**Computed mean nearest-neighbour distance, Debye temperature and minimum direct gap of crystals of three elements**

Here 11 crystals of three elements appear with their mean nearest-neighbour distance, Debye temperature and minimum direct gap, each computed with r2SCAN using VASP.

| crystal | mean nearest-neighbour distance (Å) | elastic Debye temperature (K) | minimum direct gap (eV) |
|---|---|---|---|
| InAlSb2 (R3m) | 2.7152 | 242.98 | 0.843 |
| MgPbP2 (I-42d) | 2.5618 | 261.40 | 0.751 |
| Al2CdSe4 (spinel) | 2.5808 | 283.24 | 2.076 |
| BaPbO3 (Imma) | 2.2782 | 299.63 | 0.297 |
| Si4GeSn3 (P-43m) | 2.5052 | 362.22 | 0.692 |
| InBP2 (R3m) | 2.1275 | 436.04 | 0.473 |
| AlIn3N4 (P3m1) | 2.0521 | 443.72 | 0.600 |
| Al3As2P (P3m1) | 2.4118 | 448.00 | 2.745 |
| GaInN2 (Pmc2_1) | 2.0034 | 481.98 | 0.844 |
| GaAl3N4 (P-43m) | 1.8986 | 834.34 | 4.007 |
| AlB3N4 (Amm2) | 1.6011 | 1394.46 | 4.025 |

- InAlSb2 shows the lowest Debye temperature, 242.98 K, and AlB3N4 the highest, 1394.46 K.
- The mean nearest-neighbour distance and the Debye temperature largely move in opposite directions.
- Compare Al3As2P with InBP2: Al3As2P has the larger mean nearest-neighbour distance (2.4118 Å versus 2.1275 Å) but the higher Debye temperature (448.00 K versus 436.04 K).
- The 4 crystals that contain nitrogen have a mean Debye temperature of 788.62 K, the others one of 333.36 K.